The following table gives the band gaps for 10 crystals of four elements. The values are results of G0W0@PBE calculations run in VASP 6.6.1. The geometries were not optimized with the present method. They had been relaxed with rVV10 in advance. Unlike the other columns, the mean atomic mass is derived from the formula alone and not from the calculations.

| crystal | band gap (eV) | mean atomic mass (u) |
|---|---|---|
| Ge2SnPbSe4 (Pm) | 0.84 | 98.4 |
| Sn4TeSeS2 (Pm) | 0.83 | 93.2 |
| SrPbPCl (Pmm2) | 1.19 | 90.3 |
| Ge3SnSe2S2 (Pm) | 1.21 | 69.8 |
| GaAsP2Se6 (R3) | 1.08 | 68.0 |
| TiSnSe2S2 (P3m1) | 0.85 | 64.8 |
| Al4TeSeS2 (P3m1) | 1.60 | 47.3 |
| MgGe2SnO4 (P4mm) | 2.19 | 44.0 |
| GaB2PN2 (Cm) | 2.29 | 25.1 |
| AlB2PN2 (Cm) | 2.40 | 17.9 |

Ordering the crystals by band gap shows that the mean atomic mass mostly runs the other way. Those with a larger band gap usually have a lower mean atomic mass. The trend does not hold for all pairs. The band gap of SrPbPCl is larger than that of TiSnSe2S2 (1.19 eV against 0.85 eV), but its mean atomic mass is higher (90.3 u against 64.8 u). A similar band gap does not imply a similar mean atomic mass. For Ge2SnPbSe4 and TiSnSe2S2, the band gap is 0.84 eV and 0.85 eV, respectively, while the mean atomic mass is 98.4 u and 64.8 u. The crystals AlB2PN2 and Sn4TeSeS2 mark the two ends of the range in band gap, with 2.40 eV and 0.83 eV, respectively.

Not all of these crystals need exist in practice. Calculations of this kind cannot show whether they can be made, and some exist only on paper.